# Calculated maximum zone-centre phonon frequency without LO shift, minimum optical phonon frequency and density for crystals of space group Pm

For 10 crystals of space group Pm, the maximum zone-centre phonon frequency without LO shift, minimum optical phonon frequency and density were calculated with PET-OMat-S using UPET 0.3.1, and the table gives the results.

| crystal | max. phonon at Γ, no LO shift (cm⁻¹) | min. optical phonon at Γ (cm⁻¹) | density (g/cm³) |
|---|---|---|---|
| Hf2TiWO8 | 776 | −286 | 8.176 |
| Ti2NbWO8 | 695 | −198 | 6.005 |
| ZrPt4MoSi6 | 396 | 33 | 10.024 |
| PtIrSiGe | 388 | 54 | 12.971 |
| Ti2PtIrSi4 | 464 | 59 | 8.430 |
| PdPt2RuSi4 | 415 | 71 | 9.910 |
| MnFe4Pd3Pt2 | 236 | 73 | 11.634 |
| MnFe9PdPt | 284 | 75 | 9.576 |
| ScAlB2N4 | 1180 | 82 | 3.179 |
| TiV3Co4Si4 | 453 | 140 | 6.177 |

Across the table, the maximum zone-centre phonon frequency without LO shift says little about the minimum optical phonon frequency. The 4 crystals that contain titanium have a mean minimum optical phonon frequency of −71 cm⁻¹, the others one of 65 cm⁻¹. At 140 cm⁻¹, the minimum optical phonon frequency of TiV3Co4Si4 is the highest in the set, and at −286 cm⁻¹, that of Hf2TiWO8 is the lowest.

The table reports imaginary phonon frequencies as negative numbers. Where one appears, the structure is not stable in this form.